Calculated ionisation energy and band gap of films that contain silicon

The table lists 17 films that contain silicon with their ionisation energy and band gap. All values were calculated with HSE06@PBE in GPAW. The crystal structures were relaxed beforehand with PBE.

| crystal | crystal structure | film | ionisation energy (eV) | band gap (eV) |
|---|---|---|---|---|
| SiGe5(010) | Imm2 | 12.1 Å, H-capped | 4.73 | 1.2 |
| MgSiSb2(010) | Pna2_1 | 13.5 Å | 5.20 | 1.3 |
| Si2Ge3Sn(100) | I-4m2 | 8.2 Å, H-capped | 4.73 | 1.5 |
| SiGe(11-20) | R3m | 9.9 Å, H-capped | 4.89 | 1.6 |
| ZnSiP2(110) | I-42d | 17.2 Å | 6.03 | 1.6 |
| Si3Ge(11-20) | R3m | 7.8 Å, H-capped | 5.05 | 1.8 |
| Si5Ge(100) | Imm2 | 7.8 Å, H-capped | 5.10 | 1.9 |
| SnSiO4(100) | Pmn2_1 | 9.0 Å | 7.73 | 2.0 |
| Si3Sn(11-20) | R3m | 4.1 Å, H-capped | 5.47 | 2.7 |
| ZnSiN2(11-20) | R3m | 6.1 Å | 6.65 | 2.7 |
| SiC(110) | zinc blende | 12.4 Å, H-capped | 5.67 | 2.8 |
| SiSe2(110) | I-42d | 6.3 Å | 6.78 | 2.8 |
| HfSiO4(010) | Cmmm | 6.6 Å | 8.59 | 4.0 |
| LaNbSi2O8(100) | I-4m2 | 10.4 Å | 8.10 | 4.3 |
| SiGeO4(001) | P2_1/c | 9.4 Å | 8.51 | 4.4 |
| Y2Si2O7(110) | C2/m | 5.4 Å | 7.42 | 5.4 |
| SiO2(110) | I-4 | 18.8 Å | 9.50 | 5.6 |

The table shows a trend. When the ionisation energy is higher, the band gap is mostly larger too. Compare SnSiO4(100) and SiC(110): ionisation energy 7.73 eV and 5.67 eV, band gap 2.0 eV and 2.8 eV. Here the crystal with the higher ionisation energy has the smaller band gap, against the trend. The same happens with HfSiO4(010) and Y2Si2O7(110). Here HfSiO4(010) has the higher ionisation energy (8.59 eV, while Y2Si2O7(110) has 7.42 eV). Still, HfSiO4(010) has the smaller band gap: 4.0 eV against 5.4 eV.